The lattice parameter a and Fermi velocity of 12 crystals with the Heusler structure were obtained from r2SCAN calculations run in VASP, and the results are tabulated here.

\begin{tabular}{lrr}
\hline
crystal & a (Å) & mean Fermi velocity (×10⁵ m/s) \\
\hline
MnAg2Si & 6.362 & 8.3 \\
Li2CdPb & 6.813 & 10.7 \\
Lu2NiIr & 6.633 & 6.6 \\
Li2MgTl & 6.679 & 10.6 \\
TiZnNi2 & 5.816 & 3.8 \\
TiZn2Ni & 5.949 & 3.0 \\
MnNi2Sn & 6.021 & 5.7 \\
NbAlCo2 & 5.930 & 4.5 \\
MnGaPt2 & 6.187 & 7.5 \\
HfAlNi2 & 6.033 & 4.0 \\
SrTlHg2 & 7.648 & 8.7 \\
TiInNi2 & 6.072 & 3.1 \\
\hline
\end{tabular}

Crystals with a higher Fermi velocity mostly had a larger lattice parameter a as well. The tendency did not hold for NbAlCo2 and TiInNi2. NbAlCo2 had a Fermi velocity of 4.5 ×10⁵ m/s and a lattice parameter a of 5.930 Å, while TiInNi2 had 3.1 ×10⁵ m/s and 6.072 Å, so the higher Fermi velocity came with the smaller lattice parameter a. Of the crystals in the table, 3 contain titanium. Their lattice parameter a averaged 5.946 Å, whereas the others averaged 6.478 Å.